**Computed formation energy, bulk modulus and mean nearest-neighbour distance for crystals of space group P31m**

Computed with PET-OMat-S (UPET 0.3.1): formation energy, bulk modulus and mean nearest-neighbour distance for 14 crystals of space group P31m. Only the mean atomic mass is not a calculated value. It follows from the formula.

| crystal | mean atomic mass (u) | formation energy (eV/atom) | bulk modulus (GPa) | mean nearest-neighbour distance (Å) |
|---|---|---|---|---|
| In5BN6 | 55.75 | -0.011 | 138.30 | 1.9261 |
| FeCo3Ni3Pd5 | 78.40 | 0.049 | 150.99 | 2.5766 |
| Cd5HgSeS5 | 83.49 | -0.558 | 50.66 | 2.5827 |
| Cd12Te2SeS9 | 82.15 | -0.591 | 47.85 | 2.5963 |
| Cd2BiAsSe6 | 98.25 | -0.179 | 25.16 | 2.6717 |
| ZrRuSb | 104.68 | -0.538 | 136.48 | 2.7106 |
| TaSi5C6 | 32.79 | -0.079 | 198.13 | 1.9094 |
| Hf5NbC3 | 113.49 | -0.658 | 145.45 | 2.2480 |
| Al3GaB2Sb6 | 75.24 | 0.143 | 56.04 | 2.4703 |
| Al2GaIn9N12 | 55.21 | -0.186 | 128.84 | 2.0750 |
| Al2GaIn3Sb3As3 | 88.18 | -0.149 | 44.37 | 2.6492 |
| AlGa2In3Sb3As3 | 91.74 | -0.132 | 43.02 | 2.6509 |
| Y3Ti5CdSi6 | 52.46 | -0.379 | 82.18 | 2.6283 |
| Cd6Te3Se2S | 103.94 | -0.522 | 39.71 | 2.6872 |

The mean nearest-neighbour distance and the bulk modulus tend to move in opposite directions: larger mean nearest-neighbour distance, lower bulk modulus. An exception: ZrRuSb has a larger mean nearest-neighbour distance than Cd12Te2SeS9 (2.7106 Å, 2.5963 Å), and still its bulk modulus is higher (136.48 GPa, 47.85 GPa). Al2GaIn9N12 and FeCo3Ni3Pd5 go against the trend too. The mean nearest-neighbour distance is larger for FeCo3Ni3Pd5 (2.5766 Å against 2.0750 Å), but the bulk modulus of FeCo3Ni3Pd5 is higher (150.99 GPa against 128.84 GPa). Similar mean nearest-neighbour distance does not mean similar bulk modulus: FeCo3Ni3Pd5 and Cd12Te2SeS9 have 2.5766 Å and 2.5963 Å, but 150.99 GPa and 47.85 GPa. Averaged over the 4 crystals that contain selenium, the bulk modulus is 40.84 GPa, against 112.38 GPa for the rest.

Whether every crystal here can actually be made is not something these calculations tell you. Some are purely hypothetical.